# Volumes per atom of crystals of three elements: calculated values

Using VASP and HSE06, we determined the volumes per atom of 9 crystals of three elements. The table summarizes these results. The column for mean atomic mass followed from the composition alone and did not depend on the calculations.

| crystal | volume per atom (Å³) | mean atomic mass (u) |
|---|---|---|
| Ca2AuAs (Heusler) | 24.0 | 88.01 |
| GaInAs2 (P4/mmm) | 21.1 | 83.60 |
| Al5Sb3Te3 (Pmm2) | 30.9 | 80.27 |
| SrSiAs2 (I-42d) | 25.4 | 66.39 |
| Al2SbAs (P-3m1) | 20.5 | 62.66 |
| AlWO4 (C2/m) | 9.9 | 45.80 |
| MgZnO2 (Pmc2_1) | 11.9 | 30.42 |
| Al2GaN3 (Imm2) | 10.7 | 27.62 |
| Si3CN4 (Pm) | 10.5 | 19.04 |

The extremes of the volume per atom were 30.9 Å³ for Al5Sb3Te3 and 9.9 Å³ for AlWO4. In general, a higher mean atomic mass went together with a larger volume per atom, although not in every case. The tendency did not hold for Ca2AuAs compared with Al5Sb3Te3: with a higher mean atomic mass (88.01 u against 80.27 u), Ca2AuAs had a smaller volume per atom, 24.0 Å³ against 30.9 Å³. For the 4 crystals that contain arsenic, the mean volume per atom came to 22.8 Å³. For the remaining crystals it came to 14.8 Å³.